**Table of electron affinity, minimum direct gap and ionisation energy for films that contain tellurium**

The data set covers 12 films that contain tellurium. For each of them the electron affinity, minimum direct gap and ionisation energy were calculated in GPAW with PBE0@PBE, and the results are listed in the table. The crystal structures used here had already been relaxed with PBEsol before these calculations were run.

\begin{tabular}{lrrrrr}
\hline
crystal & crystal structure & film & electron affinity (eV) & minimum direct gap (eV) & ionisation energy (eV) \\
\hline
Cs2Te(010) & Pnma & 8.6 Å & 1.2 & 2.8 & 4.020 \\
BaLiTeF(100) & P4/nmm & 8.9 Å & 1.4 & 3.4 & 4.783 \\
NaSbTe2(11-20) & R-3m & 8.7 Å & 3.2 & 2.2 & 5.205 \\
CaPbTe2(11-20) & R-3m & 9.0 Å & 2.7 & 2.9 & 5.313 \\
Pb5Te2Se3(100) & C2/m & 12.7 Å & 3.4 & 2.0 & 5.378 \\
NaInTe2(101) & I4/mcm & 10.8 Å & 3.5 & 2.5 & 5.745 \\
BaPbTe2(110) & – & 10 Å, Pb at the surface & 4.1 & 2.0 & 6.005 \\
NaBiTe2(11-20) & R3m & 5.2 Å & 3.8 & 2.3 & 6.024 \\
ZnTe(110) & zinc blende & 8.6 Å & 2.6 & 3.5 & 6.070 \\
MgZn2CdTe4(010) & Cm & 6.6 Å & 3.0 & 3.3 & 6.173 \\
TeSe5(100) & C2 & 10.5 Å & 4.5 & 2.2 & 6.442 \\
Zn2Cd2TeSe3(010) & Cm & 4.2 Å & 2.8 & 4.0 & 6.793 \\
\hline
\end{tabular}

Of all entries, TeSe5(100) has the largest electron affinity, at 4.5 eV, while Cs2Te(010) has the smallest electron affinity, at 1.2 eV. Across the table, crystals with a larger electron affinity tend to have a smaller minimum direct gap, although the trend is not strict. An example that runs the other way is Zn2Cd2TeSe3(010), whose electron affinity of 2.8 eV is larger than the 1.2 eV of Cs2Te(010), while its minimum direct gap, 4.0 eV, is larger than the 2.8 eV found for Cs2Te(010).